Calculated maximum zone-centre phonon frequency without LO shift, Young's modulus, elastic constant C33 and mean nearest-neighbour distance for crystals that contain molybdenum

This memo covers 7 crystals that contain molybdenum. For each, maximum zone-centre phonon frequency without LO shift, Young's modulus, elastic constant C33 and mean nearest-neighbour distance were calculated with PBE, using Quantum ESPRESSO 7.5.

| crystal | max. phonon at Γ, no LO shift (cm⁻¹) | Young's modulus (GPa) | C33 (GPa) | mean nearest-neighbour distance (Å) |
|---|---|---|---|---|
| MoN (WC type) | 481.04 | 444.18 | 732 | 2.1851 |
| Nb2MoCN2 (P-6m2) | 672.52 | 477.92 | 711 | 2.2012 |
| MoSi3C4 (P3m1) | 819.29 | 347.64 | 493 | 1.9107 |
| MoSi2 (P6_222) | 405.06 | 362.28 | 415 | 2.5677 |
| TiMo2 (I4/mmm) | 258.77 | 226.19 | 317 | 2.7042 |
| AgMo3 (P4/mmm) | 248.76 | 160.71 | 209 | 2.7357 |
| SrMoGeO6 (P312) | 740.91 | 101.59 | 107 | 1.9933 |

In most cases, a higher Young's modulus goes with a higher elastic constant C33. Nb2MoCN2 and MoN do not fit. With 477.92 GPa against 444.18 GPa, Nb2MoCN2 has the higher Young's modulus. Its elastic constant C33, 711 GPa, is nonetheless lower than that of MoN, 732 GPa. The elastic constant C33 of MoN is the highest in the set (732 GPa). The elastic constant C33 of SrMoGeO6 is the lowest (107 GPa).